The following table covers 10 crystals of three elements and gives their net spin moments per atom as calculated with HSE03 in the unnamed code. A prior PBE relaxation fixes the structures used here. The mean atomic mass does not come from the calculations. It follows directly from the formula.

| crystal | net moment per atom (μB) | mean atomic mass (u) |
|---|---|---|
| Ti3WO8 (P1) | 0.17 | 38 |
| CdCo3O4 (P3m1) | 1.12 | 44 |
| Ti3VO8 (Cm) | 0.08 | 27 |
| La2NiS4 (I4/mmm) | 0.10 | 66 |
| SrRuO3 (Imma) | 0.40 | 47 |
| YNiO3 (Pnma) | 0.20 | 39 |
| TaCo2O4 (Imma) | 0.71 | 52 |
| YVO3 (Pnma) | 0.40 | 38 |
| V3WO8 (P1) | 0.42 | 39 |
| CoPO4 (P3_121) | 0.67 | 26 |

The net spin moment per atom ranges from 0.08 μB for Ti3VO8 up to 1.12 μB for CdCo3O4. We see no clear trend linking the net spin moment per atom to the mean atomic mass in these data. The mean net spin moment per atom is 0.83 μB over the 3 crystals that contain cobalt and 0.25 μB over the others.